**Calculated band gaps of crystals that contain hafnium**

The table below lists the band gaps I have calculated so far for 10 crystals that contain hafnium, using PBEsol in GPAW. All structures were relaxed beforehand with r2SCAN, and I kept them fixed for the calculations reported here. Unlike the other columns, the mean atomic mass needs no calculation beyond the formula.

```
crystal              band gap (eV)  mean atomic mass (u)
HfO2 (P4_2/nmc)               4.50                  70.2
Sr2HfTiO6 (Pmm2)              2.28                  49.8
Hf2NbIrO8 (Cmm2)              0.42                  64.2
ZrHfS4 (I-4m2)                0.36                  66.3
ZrHfSn2S8 (C2/m)              0.21                  63.6
HfTiTe4 (P-4m2)               0.00                 122.8
Zr2HfWSi4 (Pm)                0.00                  82.1
HfCo6Si2Ge4 (P-6m2)           0.00                  67.6
HfTiSiGe (Pm)                 0.00                  81.8
HfPtSi2 (Pmma)                0.00                 107.4
```

For the 3 entries that contain oxygen, I get a mean band gap of 2.40 eV. The other crystals give a mean of 0.08 eV. I see a general tendency for a larger band gap to go with a lower mean atomic mass. I note an exception in HfO2 compared with ZrHfSn2S8: its band gap is larger (4.50 eV versus 0.21 eV), while its mean atomic mass is higher (70.2 u versus 63.6 u).